Calculations were carried out with VASP at the PBEsol level for 10 point defects in crystals that contain gallium. The maximum atomic spin moment and maximum gap near the Fermi level obtained are listed below.

| crystal | crystal structure | defect | max. spin moment of an atom (μB) | max. gap near the Fermi level (eV) |
|---|---|---|---|---|
| MgAlGaO4 | Imma | Cu-doped, cell of 28 atoms | 0.608 | 2.53 |
| LuGaO3 | C2/m | Lu vacancy, cell of 29 atoms | 0.441 | 2.77 |
| GaAl3N4 | P-43m | Al vacancy, cell of 31 atoms | 0.422 | 2.51 |
| AlGa3O6 | R3 | Ga vacancy (site 2 of 3), cell of 39 atoms | 0.379 | 3.09 |
| Al5GaN6 | P31m | 16.7% C | 0.279 | 3.28 |
| Al2GaN3 | Cmc2_1 | N vacancy (site 2 of 3), cell of 47 atoms | 0.168 | 2.46 |
| GaInO3 | C2/m | 12.5% Zn | 0.157 | 1.45 |
| ScAl2GaN4 | Pm | N vacancy (next to 1 Al, 1 Ga and 2 Sc), +3% biaxial strain in the (010) plane, cell of 31 atoms | 0.154 | 1.24 |
| AlGaO3 | R32 | 25% Zn | 0.120 | 3.39 |
| AlGaCl6 | – | Hg-doped, sheet, cell of 32 atoms | 0.114 | 3.32 |

No systematic dependence of the maximum atomic spin moment on the maximum gap near the Fermi level can be discerned from these data. The largest maximum gap near the Fermi level in the table is found for AlGaO3 with 25% Zn (3.39 eV), and the smallest for the N vacancy in ScAl2GaN4 (1.24 eV).